Calculations with PBEsol in VASP give the density, lattice parameter a and band gap of 6 crystals of space group P2_13 that contain sulfur, collected in the table.

\begin{tabular}{lrrr}
\hline
crystal & density (g/cm³) & a (Å) & band gap (eV) \\
\hline
IrSbS & 10.506 & 6.0255 & 1.29 \\
RhSbS & 7.875 & 6.0050 & 0.89 \\
CoSbS & 7.416 & 5.7544 & 0.50 \\
PdSbS & 7.391 & 6.1612 & 0.00 \\
PdSeS & 6.667 & 6.0059 & 0.00 \\
ZrSeS & 5.208 & 6.3658 & 0.00 \\
\hline
\end{tabular}

A higher density mostly goes with a larger band gap.